### Minimum direct gap and ionisation energy of films that contain sulfur

Here we have 17 films that contain sulfur. For each one, the minimum direct gap and ionisation energy were calculated with r2SCAN in the unnamed code. All structures had already been relaxed with PBEsol. The values here were calculated on those structures.

```
crystal,crystal structure,film,minimum direct gap (eV),ionisation energy (eV)
Sn3Te2S(10-10),P-3m1,7.5 Å,0.8,5.065
CsAg3S2(100),C2/m,14.6 Å,0.8,4.045
Pb4TeSe2S(110),P4mm,12.3 Å,1.0,4.475
TaInSe2S2(001),P2_1/c,6.3 Å,1.2,5.921
Cd4As2S(11-20),P3m1,6.7 Å,1.4,5.345
ZrS2(001),P2_1/c,12.4 Å,1.4,5.644
TiCdCu2S4(100),I-42m,5.4 Å,1.7,6.122
Pb3TeSeS(11-20),P3m1,4.3 Å,1.9,4.974
Zn5TeSe2S2(010),Imm2,8.0 Å,2.0,5.434
Zn2CdHgS4(11-20),P3m1,5.9 Å,2.4,6.216
ZnGa2S4(101),I-42m,13.9 Å,2.4,6.556
Li3PS4(100),I-42m,13.9 Å,2.6,5.962
Zn2SeS(010),Cm,9.7 Å,2.7,6.098
MgZn2CdS4(11-20),P3m1,5.9 Å,3.0,6.335
Zn2Cd2TeS3(11-20),P3m1,4.0 Å,3.1,6.240
Mg2Zn3S5(11-20),R3m,7.7 Å,3.4,6.451
Mg5Se2S3(010),Cm,8.2 Å,3.6,6.580
```

Put the minimum direct gap next to the ionisation energy. Where the minimum direct gap is larger, the ionisation energy is mostly higher as well. Not every pair follows this. For Pb3TeSeS(11-20), the minimum direct gap is 1.9 eV, above the 1.2 eV of TaInSe2S2(001). But the ionisation energy of Pb3TeSeS(11-20) is 4.974 eV, which is lower than the 5.921 eV of TaInSe2S2(001). Group the crystals. The 3 that contain magnesium have a mean minimum direct gap of 3.3 eV. The remaining ones have a mean of 1.8 eV.